The table below lists the substitution energy and change in volume per atom of 12 arsenic-doped crystals, all of which were calculated with PBE+D3(BJ) in VASP.

```
crystal,crystal structure,defect,substitution energy (eV),change in volume (%)
Sb2TeSe2,R3m,"As-doped, cell of 35 atoms",0.684,-1.434
Zr2Te2SeS,P3m1,"As-doped, cell of 24 atoms",1.007,0.514
SnTeS,P3m1,"As-doped, cell of 24 atoms",1.029,-1.355
BiSbTe2Se,R3m,"As-doped, cell of 35 atoms",1.167,-0.783
NbTeSe,P-6m2,"As-doped, cell of 36 atoms",1.388,-0.085
BiSbSe2Br2,P2_1/m,"As-doped, cell of 24 atoms",1.465,-0.808
ZrTeSe,P-3m1,"As-doped, cell of 24 atoms",1.523,-0.609
TiSnSeS3,P3m1,"As-doped, cell of 24 atoms",1.584,-1.355
Mo2SeS3,P3m1,"As-doped, cell of 24 atoms",1.848,-0.401
NbMoS4,P-6m2,"As-doped, cell of 24 atoms",2.239,0.198
TaS2,P6_3/mmc,"As-doped, cell of 24 atoms",2.336,-0.086
ZrHfSe2S2,P3m1,"As-doped, cell of 24 atoms",2.629,-0.908
```

Of all the crystals in the table, As-doped Zr2Te2SeS has the largest change in volume per atom at 0.514 %, while As-doped Sb2TeSe2 has the smallest change in volume per atom at -1.434 %. Comparing the change in volume per atom with the substitution energy, no clear relation between the two can be seen for these crystals. The 3 crystals that contain antimony have a mean change in volume per atom of -1.008 %, compared with -0.454 % for the rest. With a change in volume per atom of -0.085 %, As-doped NbTeSe is very close to As-doped TaS2 at -0.086 %, yet the substitution energy of As-doped NbTeSe is 1.388 eV compared with 2.336 eV for As-doped TaS2. The defect energies refer to neutral defects, where atoms are exchanged with the pure elements.